### A table of volume per atom and density for crystals that contain hafnium

Consider the 11 crystals that contain hafnium in the table below, whose volume per atom and density have been obtained from PBE calculations run in the unnamed code. The mean atomic mass in the table is not a result of the calculations but follows directly from the formula.

```
crystal            volume per atom (Å³)  mean atomic mass (u)  density (g/cm³)
HfSiO4 (I4_1/amd)                  11.1                 45.10             6.76
Hf3AlN4 (I4/mmm)                   11.2                 77.31            11.50
Hf2B2O (Immm)                      12.6                 78.92            10.44
KHf3O2 (P-3m1)                     17.8                101.09             9.45
Hf5C3 (Cmmm)                       19.5                116.06             9.87
Hf4Si (P-3m1)                      21.0                148.41            11.71
Hf7S (Pm-3)                        21.3                160.19            12.46
Hf2H (F-43m)                       22.4                119.33             8.83
ZrHfS3 (P4/mmm)                    25.6                 73.18             4.75
HfMoTe5 (P4/mmm)                   29.2                130.35             7.41
CaHfS2 (P4/mmm)                    34.0                 70.67             3.45
```

As a rule, though not without exceptions, a higher density goes together with a higher mean atomic mass in this table. Hf3AlN4 and HfMoTe5 go against this tendency. Hf3AlN4 has the higher density (11.50 g/cm³ against 7.41 g/cm³), yet its mean atomic mass is lower: 77.31 u against 130.35 u. One might expect HfMoTe5, with its heavier atoms, to be the denser crystal. Its atoms, however, occupy more space, with a volume per atom of 29.2 Å³ compared with 11.2 Å³ for Hf3AlN4. Density is the mean atomic mass divided by the volume per atom, and here the larger volume wins, so HfMoTe5 is the less dense. The density ranges from 3.45 g/cm³ for CaHfS2 up to 12.46 g/cm³ for Hf7S. Averaging the density over the 3 crystals that contain sulfur gives 6.89 g/cm³, compared with 9.50 g/cm³ for the rest. The crystals Hf3AlN4 and Hf4Si have nearly the same density, 11.50 g/cm³ and 11.71 g/cm³, yet their mean atomic mass differs clearly: 77.31 u against 148.41 u.